The following minimum direct gaps of 7 crystals of space group I-4 come from calculations I ran in VASP with G0W0@PBE. The geometries come from a prior relaxation with LDA. The mean atomic mass is not a calculated result but follows directly from the formula.

| crystal | minimum direct gap (eV) | mean atomic mass (u) |
|---|---|---|
| YInAg2Te4 | 1.8 | 116 |
| BiPS4 | 1.9 | 61 |
| TiSnS4 | 2.4 | 49 |
| ScPS4 | 3.0 | 34 |
| Al2GaInN4 | 3.5 | 37 |
| InPS4 | 3.7 | 46 |
| Mg2SiSnN4 | 3.9 | 31 |

The minimum direct gap is largest for Mg2SiSnN4 and smallest for YInAg2Te4. On the whole, the mean atomic mass falls as the minimum direct gap rises, though not for every pair. InPS4 goes against this. Its minimum direct gap is larger than that of ScPS4 (3.7 eV against 3.0 eV), yet its mean atomic mass is higher (46 u against 34 u).